**A computational survey of net spin moments per atom in crystals of space group P4/mmm**

The net spin moments per atom of 11 crystals of space group P4/mmm were determined by optB86b-vdW calculations in VASP 6.6.1 and are presented below. The mean atomic mass listed in the table is derived from the composition rather than from the calculations.

\begin{tabular}{lrr}
\hline
crystal & mean atomic mass (u) & net moment per atom (μB) \\
\hline
MnFePt6 & 160 & 1.086 \\
FePt & 125 & 0.000 \\
TiCrN2 & 32 & 0.602 \\
MnFePd6 & 94 & 1.087 \\
MnFeNi6 & 58 & 1.203 \\
Nb2CoRu & 86 & 0.390 \\
RbCoF3 & 40 & 0.000 \\
CoPt & 127 & 0.000 \\
TaCrN2 & 65 & 0.573 \\
Mn2CoPt & 91 & 0.726 \\
MnPt & 125 & 0.000 \\
\hline
\end{tabular}

No consistent trend connects the mean atomic mass with the net spin moment per atom in the present data.